Sheets that contain hafnium: electron affinity and band gap

Listed here are 11 sheets that contain hafnium with their electron affinity and band gap. All values were calculated with PBE in VASP 6.6.1. Geometries come from an earlier relaxation with PBEsol.

```
crystal,electron affinity (eV),band gap (eV)
HfSe2,4.94,0.5
Hf2Se3S,5.03,0.5
HfS2,5.11,1.2
Hf4Se3S5,5.14,0.7
Hf4SeS7,5.14,1.0
ZrHf2SeS5,5.14,1.0
ZrHfSeS3,5.16,0.8
ZrHfSe3S,5.17,0.4
Zr2HfSeS5,5.19,1.0
ZrHfS4,5.24,1.1
ZrHfSe2S2,5.25,0.4
```

For electron affinity, the extremes are ZrHfSe2S2 with 5.25 eV and HfSe2 with 4.94 eV. Sorting the entries by band gap gives no recognizable pattern in the electron affinity. A mean electron affinity of 5.19 eV holds for the 6 crystals that contain zirconium, against 5.07 eV for all others.